I used MACE 0.3.16 with MACE-MPA-0 to calculate the bulk modulus, Young's modulus, maximum zone-centre phonon frequency without LO shift and lattice parameter c of 12 crystals of space group C222 that contain oxygen. The table collects the results.

\begin{tabular}{lrrrr}
\hline
crystal & bulk modulus (GPa) & Young's modulus (GPa) & max. phonon at Γ, no LO shift (cm⁻¹) & c (Å) \\
\hline
Ge3Sn9O16 & 61.38 & 55 & 546 & 6.05 \\
HfTiNb2O8 & 135.40 & 92 & 567 & 5.69 \\
Zr2HfTaO8 & 150.83 & 79 & 609 & 5.77 \\
Ti3NbO8 & 136.51 & 109 & 621 & 5.50 \\
ZrHf2NbO8 & 147.77 & 118 & 637 & 5.77 \\
Si3Sn9O16 & 68.81 & 65 & 648 & 5.82 \\
HfNb2O6 & 50.27 & 29 & 659 & 7.16 \\
ZrHf3O8 & 162.11 & 117 & 702 & 5.70 \\
ZrHfMo2O8 & 159.69 & 99 & 711 & 5.68 \\
Ti2NbO6 & 67.30 & 31 & 725 & 6.67 \\
ZrHfGe2O8 & 167.02 & 157 & 800 & 5.48 \\
HfSiGe2O8 & 169.71 & 205 & 839 & 5.31 \\
\hline
\end{tabular}

Where the Young's modulus is higher, the bulk modulus tends to be higher too. One deviation concerns Ti3NbO8 and Zr2HfTaO8: with 109 GPa against 79 GPa, Ti3NbO8 has the higher Young's modulus, yet its bulk modulus, 136.51 GPa, is lower than the 150.83 GPa of Zr2HfTaO8. The bulk modulus of HfSiGe2O8, 169.71 GPa, is the highest in the table, and that of HfNb2O6, 50.27 GPa, is the lowest. A mean bulk modulus of 142.85 GPa is found for the 8 crystals that contain hafnium, against 83.50 GPa for the remaining ones.

These results say nothing about whether each crystal can be made. Some of the crystals have so far been described only on paper.